**Surface energy and mean nearest-neighbour distance across films with (100) faces**

For 10 films with (100) faces, surface energy and mean nearest-neighbour distance were calculated with PET-OMat-S, using UPET. The results are tabulated below.

| crystal | crystal structure | film | surface energy (J/m²) | mean nearest-neighbour distance (Å) |
|---|---|---|---|---|
| Ag3Sn(100) | Pmmn | 12.2 Å | 0.5 | 2.973 |
| Sc2Ni2Sn(100) | P4/mbm | 10.5 Å | 1.3 | 2.595 |
| LiIr3(100) | Imm2 | 6.7 Å | 2.5 | 2.568 |
| WSi2(100) | I4/mmm | 6.5 Å | 2.6 | 2.555 |
| TiGe2(100) | Fddd | 3.8 Å | 1.3 | 2.546 |
| AlCo2Pt(100) | I4/mmm | 5.5 Å | 2.1 | 2.537 |
| LaMnRuSi2(100) | I-4m2 | 8.1 Å | 1.7 | 2.534 |
| Pd2SiGe(100) | Pmma | 4.9 Å | 0.5 | 2.481 |
| ZrFe2Si2(100) | I4/mmm | 3.8 Å | 2.2 | 2.370 |
| IrGeP(100) | Pmn2_1 | 10.1 Å | 1.4 | 2.349 |

In this set, surface energy does not follow mean nearest-neighbour distance in any clear way. WSi2(100) and LaMnRuSi2(100) have nearly the same mean nearest-neighbour distance (2.555 Å, 2.534 Å) but clearly different surface energy (2.6 J/m², 1.7 J/m²). Mean surface energy: 1.1 J/m² for the 3 crystals that contain germanium, 1.8 J/m² for the rest.